Table of change in volume per atom, substitution energy and distance to the site's neighbours: vanadium-doped crystals that contain selenium

For 10 vanadium-doped crystals that contain selenium I calculated the change in volume per atom, substitution energy and distance to the site's neighbours with rev-vdW-DF2, using VASP. The results are in the table.

| crystal | crystal structure | defect | change in volume (%) | substitution energy (eV) | mean distance to neighbours (Å) |
|---|---|---|---|---|---|
| ZrPtSe2S2 | P3m1 | V-doped, cell of 24 atoms | -3.22 | 2.5 | 2.5043 |
| ZrSe2 | CdI2 type | V-doped, cell of 27 atoms | -2.75 | 2.6 | 2.5725 |
| ZrWTe2Se2 | P3m1 | V-doped, cell of 24 atoms | -2.17 | 1.3 | 2.6632 |
| WMoTe2Se2 | P-6m2 | V-doped, cell of 24 atoms | -0.99 | -0.5 | 2.5243 |
| MoTeSe | P-6m2 | V-doped, cell of 24 atoms | -0.80 | -0.1 | 2.5158 |
| WMoSe4 | P-6m2 | V-doped, cell of 24 atoms | -0.68 | -0.3 | 2.4962 |
| WMoTeSe3 | P3m1 | V-doped, cell of 24 atoms | -0.60 | 0.1 | 2.5780 |
| TaWTe3Se | P3m1 | V-doped, cell of 24 atoms | -0.47 | -0.7 | 2.6243 |
| NbMoTe2Se2 | P3m1 | V-doped, cell of 24 atoms | -0.17 | 0.0 | 2.6092 |
| TaWTe2Se2 | P-6m2 | V-doped, cell of 24 atoms | 0.15 | -0.5 | 2.6735 |

I get the highest substitution energy for V-doped ZrSe2, at 2.6 eV, and the lowest substitution energy for V-doped TaWTe3Se, at -0.7 eV. Sorting by change in volume per atom roughly reverses the order by substitution energy, since larger changes in volume per atom tend to come with lower substitution energies. V-doped NbMoTe2Se2 and V-doped WMoTe2Se2 go against this. V-doped NbMoTe2Se2 has the larger change in volume per atom of the two, -0.17 % compared with -0.99 %, but its substitution energy, 0.0 eV, is higher than the -0.5 eV of V-doped WMoTe2Se2. Taking only the 3 crystals that contain zirconium, I get a mean substitution energy of 2.1 eV, against -0.3 eV for all other entries.